## Calculated volume per atom, formation energy and degree of spin polarisation near the Fermi level for crystals that contain scandium

Calculations with PBE+D3(BJ) in the unnamed plane-wave code were carried out for 6 crystals that contain scandium. The table lists the resulting volume per atom, formation energy and degree of spin polarisation near the Fermi level.

| crystal | structure | volume per atom (Å³) | formation energy (eV/atom) | degree of spin polarisation (%) |
|---|---|---|---|---|
| ScVI6 | P-31m | 35.6 | -1.1537 | 99.9 |
| ScVBr6 | P-31m | 29.2 | -1.4780 | 100.0 |
| ScVCl6 | P-31m | 25.1 | -1.7376 | 100.0 |
| ScVTe2Se2 | P-6m2 | 23.7 | -0.6901 | 6.8 |
| ScVSe2S2 | P3m1 | 20.0 | -0.9837 | 10.2 |
| ScVF6 | P-31m | 14.9 | -3.1305 | 100.0 |

Crystals with a higher degree of spin polarisation near the Fermi level generally had a lower formation energy. The upper end of the formation energy range was -0.6901 eV/atom, for ScVTe2Se2. The lower end was -3.1305 eV/atom, for ScVF6. Similar degree of spin polarisation near the Fermi level did not mean similar formation energy here: ScVI6 and ScVF6 had 99.9 % and 100.0 %, but -1.1537 eV/atom and -3.1305 eV/atom.